# How crystals of three elements compare: maximum atomic spin moment and degree of spin polarisation near the Fermi level

The table lists 7 crystals of three elements. For each one it gives the maximum atomic spin moment and degree of spin polarisation near the Fermi level. All values were calculated with LDA (VWN) in FLEUR MaX-R8.1. A separate method, PBE, was used earlier to relax the crystal structures.

| crystal | structure | max. spin moment of an atom (μB) | degree of spin polarisation (%) |
|---|---|---|---|
| Mn2ZnAu | P4/mmm | 3.535 | 48 |
| Mn3Co2Ni | P4/mmm | 3.123 | 54 |
| MnGaNi2 | Heusler | 3.268 | 32 |
| Mn2ZnCd | P4/mmm | 3.130 | 66 |
| CoNiCu2 | Cmmm | 1.616 | 66 |
| BaEuSi4 | P-3m1 | 6.661 | 37 |
| FeNi2Pt | P2/m | 2.810 | 65 |

In most cases, the crystal with the higher degree of spin polarisation near the Fermi level has the smaller maximum atomic spin moment. Not every crystal fits. Mn2ZnCd has a higher degree of spin polarisation near the Fermi level than FeNi2Pt, 66 % against 65 %. Yet its maximum atomic spin moment is larger, 3.130 μB against 2.810 μB.